For 7 crystals that contain silver, we report the Fermi velocity and density of states near the Fermi level as obtained from calculations with PBE+D3, run in GPAW 26.7.0. Structural relaxation was done in a separate, earlier step with PBE, and the values here were computed on the resulting structures. The column with the mean atomic mass is taken from the formula of each crystal rather than from the calculations.

| crystal | mean atomic mass (u) | mean Fermi velocity (×10⁵ m/s) | DOS within 0.2 eV of the Fermi level (states/eV per atom) |
|---|---|---|---|
| LiCdAg2 (Heusler) | 84 | 11.55 | 0.311 |
| LiAg2 (CdI2 type) | 74 | 11.05 | 0.295 |
| Mg2CuAg (P4/mmm) | 55 | 11.57 | 0.286 |
| CuAgAu2 (P4/mmm) | 141 | 11.08 | 0.278 |
| Cd2CuAg (P4/mmm) | 99 | 12.04 | 0.273 |
| Zn2CuAg (P4/mmm) | 76 | 12.12 | 0.253 |
| ZnAg (CsCl type) | 87 | 14.05 | 0.250 |

Of all entries, ZnAg has the highest Fermi velocity, at 14.05 ×10⁵ m/s, while LiAg2 has the lowest Fermi velocity, at 11.05 ×10⁵ m/s. The densities of states near the Fermi level and Fermi velocities in the table broadly move in opposite directions, so that a crystal with a higher density of states near the Fermi level usually has a lower Fermi velocity. One departure from this trend is LiCdAg2: its density of states near the Fermi level of 0.311 states/eV per atom is higher than that of LiAg2 (0.295 states/eV per atom), yet its Fermi velocity, 11.55 ×10⁵ m/s, is higher than the 11.05 ×10⁵ m/s of LiAg2.